Listed here are 12 crystals that contain tellurium together with their density, volume per atom, c-axis phonon-limited resistivity at 300 K and c-axis Drude plasma energy, which were obtained from r2SCAN calculations in the unnamed code.

```
crystal,density (g/cm³),volume per atom (Å³),c-axis phonon-limited resistivity at 300 K (μΩ cm),c-axis Drude plasma energy (eV)
SiTe2 (CdI2 type),5.313,29.5,1083.56,1.105
Sc2TeSe (R-3m),5.387,22.8,187.38,1.733
PtTeSe (P3m1),9.354,23.8,50.34,2.569
Sc2AsTe (R-3m),5.293,22.9,47.18,2.600
CoTe2 (CdI2 type),7.513,23.1,51.47,3.249
NiTeSe (P3m1),7.095,20.7,26.01,4.253
PdPtTe4 (P-3m1),8.823,25.5,29.36,4.271
PdTeSe (P3m1),7.696,22.5,29.92,4.361
NiTe2 (CdI2 type),7.461,23.3,26.88,4.476
PdTe2 (CdI2 type),7.970,25.1,26.72,4.963
PdTe (NiAs type),8.932,21.8,21.12,6.619
NiTe (NiAs type),8.473,18.3,15.57,6.627
```

Across the table, the c-axis phonon-limited resistivity at 300 K ranges from 15.57 μΩ cm for NiTe to 1083.56 μΩ cm for SiTe2. In most cases, a higher c-axis phonon-limited resistivity at 300 K goes together with a lower c-axis Drude plasma energy. An exception is PdTeSe: its c-axis phonon-limited resistivity at 300 K (29.92 μΩ cm) is higher than that of NiTeSe (26.01 μΩ cm), yet its c-axis Drude plasma energy, 4.361 eV, is higher than that of NiTeSe (4.253 eV). In NiTeSe 26.01 μΩ cm, PdTeSe 29.92 μΩ cm, PtTeSe 50.34 μΩ cm, only one element changes, moving down its group, and the c-axis phonon-limited resistivity at 300 K goes up with each step.